Results for crystals of three elements: elastic constant C11, shear modulus, elastic constant C33 and minimum direct gap

Using Quantum ESPRESSO, PBE calculations were carried out for 10 crystals of three elements. The table holds their calculated elastic constant C11, shear modulus, elastic constant C33 and minimum direct gap.

\begin{tabular}{lrrrr}
\hline
crystal & C11 (GPa) & shear modulus (GPa) & C33 (GPa) & minimum direct gap (eV) \\
\hline
Sc2CdS4 (I-4) & 29.04 & 9.3 & 35 & 2.63 \\
YInN2 (P4/nmm) & 277.29 & 98.2 & 280 & 0.82 \\
SrPbCl4 (R-3m) & 51.14 & 12.2 & 46 & 4.15 \\
Li7Ag2N3 (R-3m) & 107.89 & 37.3 & 220 & 1.18 \\
Al2AsP (P-4m2) & 141.68 & 43.7 & 114 & 1.49 \\
Sr4Sb2O (I4/mmm) & 86.10 & 27.9 & 73 & 1.13 \\
Rb3BrCl2 (P-6m2) & 19.50 & 6.3 & 30 & 4.23 \\
LiAlC (P6\_3/mmc) & 262.01 & 47.9 & 45 & 1.82 \\
GaIn2P3 (P3m1) & 114.51 & 35.4 & 130 & 0.42 \\
ZnIn2Se4 (I-4) & 42.07 & 17.0 & 44 & 0.96 \\
\hline
\end{tabular}

Rb3BrCl2 had the largest minimum direct gap, at 4.23 eV, and GaIn2P3 the smallest, at 0.42 eV. In general, the elastic constant C33 was lower where the minimum direct gap was larger. An exception appeared between Al2AsP and ZnIn2Se4. The minimum direct gap was 1.49 eV for Al2AsP and 0.96 eV for ZnIn2Se4, but the elastic constant C33 was 114 GPa and 44 GPa, so the elastic constant C33 of Al2AsP was higher.